## Computed outward shift of the neighbours and maximum shift of a host atom for a set of point defects in crystals that contain zirconium

This table contains calculated outward shift of the neighbours and maximum shift of a host atom for 13 point defects in crystals that contain zirconium. Method: PET-OMat-S. Code: UPET.

| crystal | crystal structure | defect | mean outward shift of neighbours (Å) | max. shift of a host atom (Å) |
|---|---|---|---|---|
| ZrN | NiAs type | N vacancy, +1.5% biaxial strain in the (0001) plane, cell of 35 atoms | 0.03 | 0.066 |
| ZrHfCO | R3m | C vacancy, cell of 27 atoms | 0.06 | 0.070 |
| ZrCo2Si2 | Fmmm | Zr vacancy, −1% biaxial strain in the (110) plane, cell of 24 atoms | 0.00 | 0.072 |
| ZrNbN2 | P-6m2 | Zr vacancy, cell of 35 atoms | 0.06 | 0.074 |
| ZrMnO3 | R3c | Zr-on-Mn antisite, cell of 40 atoms | −0.08 | 0.094 |
| ZrTa2C3 | Pmmn | Ta vacancy (site 1 of 2), cell of 23 atoms | 0.08 | 0.096 |
| Zr5Al2C3 | R-3m | Al-on-Zr antisite (site 2 of 3), cell of 30 atoms | −0.02 | 0.115 |
| ScZrGa2Ge2 | Amm2 | Sc vacancy, cell of 35 atoms | −0.09 | 0.129 |
| Zr2Hf3C2N3 | Cm | Hf vacancy (site 3 of 3), cell of 29 atoms | 0.12 | 0.139 |
| ZrTa2Si6 | C222 | Ta vacancy, cell of 35 atoms | −0.06 | 0.158 |
| Ba2ZrTiO6 | Fm-3m | Ti-on-Zr antisite, cell of 40 atoms | −0.07 | 0.166 |
| ZrHfO4 | P-4m2 | O vacancy (next to 2 Zr), cell of 47 atoms | −0.15 | 0.288 |
| ZrFe2PbO6 | R3 | Pb-on-Fe antisite (site 2 of 2), cell of 30 atoms | 0.30 | 0.307 |

No clear relation between outward shift of the neighbours and maximum shift of a host atom appears in this table.